Calculated distance to the site's neighbours and maximum atomic spin moment of point defects in crystals that contain silicon

This table contains the distance to the site's neighbours and maximum atomic spin moment of 9 point defects in crystals that contain silicon. All values were obtained from calculations with PBEsol in VASP.

```
crystal     crystal structure                      defect  mean distance to neighbours (Å)  max. spin moment of an atom (μB)
ZnHgSiSe4                 I-4  Bi-doped, cell of 35 atoms                            2.735                               0.1
Si3SnO8                    C2  Al-doped, cell of 24 atoms                            1.732                               0.1
CoNiPt2Si2                R3m                      25% Zn                            2.390                               0.4
Si2GeN4                    Pm                     6.25% C                            1.823                               0.3
MoSiC2                  P-4m2                      25% Cr                            1.992                               2.2
SiO2                    I-42d   H-doped, cell of 24 atoms                            1.767                               0.2
Mg2SiGeN4                P2_1  Ga-doped, cell of 32 atoms                            1.922                               0.1
TiSiC2                   P3m1   V-doped, cell of 36 atoms                            1.908                               0.1
CoMoSi           half-Heusler                      25% Ru                            2.471                               0.0
```

Of the crystals in the table, Bi-doped ZnHgSiSe4 has the largest distance to the site's neighbours (2.735 Å) and Al-doped Si3SnO8 the smallest (1.732 Å). No clear connection between the distance to the site's neighbours and the maximum atomic spin moment can be discerned in these data.